Below are 11 crystals that contain tin. For each one, unnamed-code calculations at the PBEsol level give the volume per atom and degree of spin polarisation near the Fermi level shown.

```
crystal            volume per atom (Å³)  degree of spin polarisation (%)
ScVSn2 (Pmn2_1)                   20.56                             13.4
NiCu2SnS4 (I-4)                   18.37                             14.4
VCo2Sn (Heusler)                  13.08                             50.4
HoRu2Sn2 (I4/mmm)                 21.11                             52.2
CoAg2Sn (Pm)                      16.38                             54.0
Co3Au3Sn2 (R-3m)                  16.44                             54.5
Co3Ag3Sn2 (P4mm)                  15.36                             63.3
Co2AuSn (P4/mmm)                  14.03                             64.2
VSnO2 (R-3m)                      13.32                             90.1
Sr2RuSnO6 (I4/m)                  12.62                             99.6
MnSnO3 (R-3)                      11.94                             99.8
```

As the degree of spin polarisation near the Fermi level rises, the volume per atom tends to fall. Co3Au3Sn2 and VCo2Sn go against the tendency. The degree of spin polarisation near the Fermi level of Co3Au3Sn2 is higher (54.5 %, compared with 50.4 %), and still its volume per atom is larger: 16.44 Å³ compared with 13.08 Å³. Another exception appears for HoRu2Sn2 and NiCu2SnS4. The degree of spin polarisation near the Fermi level of HoRu2Sn2 is higher than that of NiCu2SnS4, at 52.2 % versus 14.4 %, but HoRu2Sn2 has a larger volume per atom: 21.11 Å³ compared with 18.37 Å³. The mean degree of spin polarisation near the Fermi level is 96.5 % for the 3 crystals that contain oxygen and 45.8 % for the rest. The degree of spin polarisation near the Fermi level ranges from 13.4 % for ScVSn2 up to 99.8 % for MnSnO3.